Each of the 7 crystals of three elements in this table has its volume per atom, band gap, shear modulus and transverse speed of sound from a PBEsol calculation run in VASP 6.6.1.

```
crystal,volume per atom (Å³),band gap (eV),shear modulus (GPa),transverse speed of sound (km/s)
YScN2 (R3m),16.009,2.1,33.30,2.817
NaCu3S2 (C2/m),15.893,0.3,17.42,1.898
Sc4Sb3As (Pm-3m),23.415,0.0,40.20,2.704
CaSn3Se4 (Pm-3m),26.216,0.0,29.51,2.288
VWN2 (Pmm2),9.275,0.0,245.36,4.574
HfTiC2 (P4/nmm),11.153,0.0,186.01,4.467
LaNi2Si2 (I4/mmm),15.869,0.0,62.84,3.101
```

As a rule, though not without exceptions, the transverse speed of sound is higher where the shear modulus is higher. Sc4Sb3As and YScN2 do not fit the pattern. The shear modulus of Sc4Sb3As, 40.20 GPa, is higher than that of YScN2, 33.30 GPa, but its transverse speed of sound is lower: 2.704 km/s versus 2.817 km/s.